**Band gap on the k-point mesh and maximum atomic spin moment for crystals that contain oxygen**

The table lists band gap on the k-point mesh and maximum atomic spin moment for 12 crystals that contain oxygen, calculated with r2SCAN in VASP 6.6.1. Atomic positions and cells were first relaxed with PBE+U. Zero stands for any gap under 0.1 eV. Mean atomic mass is fixed by the formula, so it is not a result of these calculations.

```
crystal     structure  gap on the k-point mesh (eV)  mean atomic mass (u)  max. spin moment of an atom (μB)
BaHfNi2O6        R-3c                          0.00                    53                              1.01
Mg4Co6O13        Fmm2                          0.31                    29                              2.87
SrV3O6            R3m                          0.00                    34                              1.65
Li2Fe3AsO8       R-3m                          0.35                    27                              4.12
MgMnC2O6          R-3                          3.68                    20                              4.60
CsYCrO4          Pbcm                          0.22                    48                              2.01
Ni2BO3F          Pnma                          2.03                    28                              1.71
VMn3GeO7         P6_3                          0.53                    33                              4.50
MnAg2C2O6      P2_1/c                          1.73                    36                              4.57
K2CrSi3O9          P1                          0.52                    24                              2.08
Ba2TaMnO6      I4/mmm                          0.00                    61                              3.73
BaY2Mn2O7      I4/mmm                          0.00                    45                              3.78
```

The mean atomic mass and the band gap on the k-point mesh tend to move in opposite directions: a higher mean atomic mass mostly comes with a smaller band gap on the k-point mesh. The trend fails for MnAg2C2O6 against Mg4Co6O13. Mean atomic mass: 36 u and 29 u. Band gap on the k-point mesh: 1.73 eV and 0.31 eV. So MnAg2C2O6 has the higher mean atomic mass, yet its band gap on the k-point mesh is larger. 3 crystals here contain barium. Their band gap on the k-point mesh averages 0.00 eV, against 1.04 eV for the others.